Calculated values of the maximum shift of a host atom and outward shift of the neighbours for 13 nitrogen vacancies are collected in the table. The calculations used SevenNet-l3i5 in SevenNet 0.13.0.

```
crystal,crystal structure,defect,max. shift of a host atom (Å),mean outward shift of neighbours (Å)
Zr3SiGe2N8,Imm2,"N vacancy (next to 1 Ge and 3 Zr), cell of 27 atoms",0.653,0.01
Ba3NaN,P6_3/mmc,"N vacancy, cell of 29 atoms",0.349,0.34
Zr3Ge3N8,R3,"N vacancy (next to 1 Ge), cell of 27 atoms",0.311,-0.25
AlBN2,P3m1,"N vacancy (next to 1 B), cell of 35 atoms",0.187,0.04
Ga5InN6,P3m1,"N vacancy (site 2 of 6), cell of 35 atoms",0.176,-0.08
YScN2,P4/mmm,"N vacancy (next to 2 Sc and 4 Y), cell of 31 atoms",0.170,0.10
YSc3AlN5,R3m,"N vacancy (site 5 of 5), cell of 29 atoms",0.164,0.15
ScAlIn3N5,R3m,"N vacancy (site 1 of 5), cell of 29 atoms",0.124,0.08
HfMoN2,P-6m2,"N vacancy, cell of 35 atoms",0.114,-0.05
ZrN,NiAs type,"N vacancy, cell of 35 atoms",0.092,0.01
ZrHfCN,P4/mmm,"N vacancy, cell of 31 atoms",0.064,0.03
Zr2Hf3N5,R-3m,"N vacancy (next to 3 Hf and 3 Zr), cell of 29 atoms",0.045,0.00
HfTi2N3,P2/m,"N vacancy (site 2 of 4), cell of 23 atoms",0.037,0.01
```

Sorting by outward shift of the neighbours does not bring the maximum shift of a host atom into any recognisable order for this set. The N vacancy in Ba3NaN has the largest outward shift of the neighbours in the table, 0.34 Å, and the N vacancy in Zr3Ge3N8 the smallest, -0.25 Å.